# Outward shift of the neighbours and defect formation energy results for point defects in crystals that contain arsenic

This record gives calculated outward shift of the neighbours and defect formation energy for 10 point defects in crystals that contain arsenic. The calculations were run in the unnamed code with r2SCAN.

```json
[
  {"crystal": "In3SbAsP", "crystal structure": "Imm2", "defect": "In vacancy (next to 2 As and 2 P), cell of 29 atoms", "mean outward shift of neighbours (Å)": -0.20, "defect formation energy (eV)": 3.926},
  {"crystal": "In4AsP3", "crystal structure": "P3m1", "defect": "In vacancy (site 4 of 4), cell of 31 atoms", "mean outward shift of neighbours (Å)": -0.16, "defect formation energy (eV)": 4.485},
  {"crystal": "BaHfAs2", "crystal structure": "R-3m", "defect": "Hf-on-Ba antisite, cell of 28 atoms", "mean outward shift of neighbours (Å)": -0.14, "defect formation energy (eV)": 2.380},
  {"crystal": "Al3As2P", "crystal structure": "P3m1", "defect": "P vacancy, cell of 23 atoms", "mean outward shift of neighbours (Å)": -0.13, "defect formation energy (eV)": 4.475},
  {"crystal": "Ga6As3P2N", "crystal structure": "Cm", "defect": "P-on-As antisite (site 1 of 3), cell of 36 atoms", "mean outward shift of neighbours (Å)": -0.06, "defect formation energy (eV)": -0.232},
  {"crystal": "GaAlAs2", "crystal structure": "I-42d", "defect": "Ga-on-Al antisite, cell of 40 atoms", "mean outward shift of neighbours (Å)": 0.00, "defect formation energy (eV)": 0.342},
  {"crystal": "Ga2In4As3P3", "crystal structure": "Cm", "defect": "P-on-Ga antisite (next to 1 As and 3 P), cell of 36 atoms", "mean outward shift of neighbours (Å)": 0.03, "defect formation energy (eV)": 2.627},
  {"crystal": "PtSbAs", "crystal structure": "P2_13", "defect": "As-on-Pt antisite, cell of 48 atoms", "mean outward shift of neighbours (Å)": 0.11, "defect formation energy (eV)": 2.887},
  {"crystal": "BAs", "crystal structure": "zinc blende", "defect": "As vacancy, cell of 53 atoms", "mean outward shift of neighbours (Å)": 0.13, "defect formation energy (eV)": 5.452},
  {"crystal": "AlInBiAs", "crystal structure": "Pm", "defect": "In-on-Al antisite (site 1 of 2), cell of 32 atoms", "mean outward shift of neighbours (Å)": 0.14, "defect formation energy (eV)": 0.102}
]
```

Of all entries, the In-on-Al antisite in AlInBiAs had the largest outward shift of the neighbours (0.14 Å) and the In vacancy in In3SbAsP the smallest (-0.20 Å). Across these crystals, the outward shift of the neighbours gave no useful indication of the defect formation energy. Of the entries, 5 contain phosphorus. Their mean outward shift of the neighbours was -0.10 Å, against 0.05 Å for the others.